# Calculated density of states near the Fermi level, change in volume per atom and distance to the site's neighbours of point defects in crystals that contain niobium

For this exercise I calculated the density of states near the Fermi level, change in volume per atom and distance to the site's neighbours of 13 point defects in crystals that contain niobium with r2SCAN, running the unnamed code, and collected the results in the table below.

| crystal | crystal structure | defect | DOS within 0.4 eV of the Fermi level (states/eV per atom) | change in volume (%) | mean distance to neighbours (Å) |
|---|---|---|---|---|---|
| Nb3Pt | Pm-3n | Ni-doped, cell of 32 atoms | 1.05 | −0.65 | 2.84 |
| CaNbPd6 | P4/mmm | Mg-doped, cell of 32 atoms | 0.40 | −1.35 | 2.84 |
| Nb | bcc | 12.5% As | 0.63 | −2.88 | 2.83 |
| NbW2Mo | Pmmm | 25% Ta | 0.42 | −0.02 | 2.77 |
| Nb3Mo13 | Pm-3m | Ti-doped, cell of 32 atoms | 0.51 | 0.14 | 2.76 |
| NbS | WC type | 5.56% Se | 0.58 | 0.77 | 2.59 |
| Nb3S4 | P6_3/m | V-doped, cell of 28 atoms | 0.43 | −1.08 | 2.56 |
| Ta2NbP3 | Amm2 | Ti-doped, cell of 30 atoms | 0.26 | −0.05 | 2.52 |
| YNbBe2SiGe | P3m1 | 11.1% Sb | 0.24 | 1.25 | 2.32 |
| NbC | rock salt | 12.5% N | 0.31 | −0.37 | 2.30 |
| TaNbC2 | Cm | Zr-doped, cell of 24 atoms | 0.32 | 1.15 | 2.29 |
| Ta2Nb2C3 | R3m | Hf-doped, cell of 28 atoms | 0.33 | 0.83 | 2.21 |
| Ti3Nb2CN4 | Cm | 25% Ta | 0.38 | −0.09 | 2.17 |

- Compare Ni-doped Nb3Pt and Nb with 12.5% As: almost equal in distance to the site's neighbours, at 2.84 Å and 2.83 Å, yet far apart in density of states near the Fermi level, at 1.05 states/eV per atom and 0.63 states/eV per atom.
- As a rule, where the distance to the site's neighbours is larger, the density of states near the Fermi level is higher too.
- Compare Mg-doped CaNbPd6 with NbS with 5.56% Se: with distance to the site's neighbours values of 2.84 Å and 2.59 Å, the distance to the site's neighbours of Mg-doped CaNbPd6 is larger. Its density of states near the Fermi level, however, is lower, at 0.40 states/eV per atom against 0.58 states/eV per atom.
- I also find an exception in Ti-doped Ta2NbP3 and Ti3Nb2CN4 with 25% Ta. With a larger distance to the site's neighbours than Ti3Nb2CN4 with 25% Ta (2.52 Å versus 2.17 Å), Ti-doped Ta2NbP3 still has a lower density of states near the Fermi level, 0.26 states/eV per atom versus 0.38 states/eV per atom.
- The 4 crystals that contain carbon have a mean distance to the site's neighbours of 2.24 Å. For the others the mean is 2.67 Å.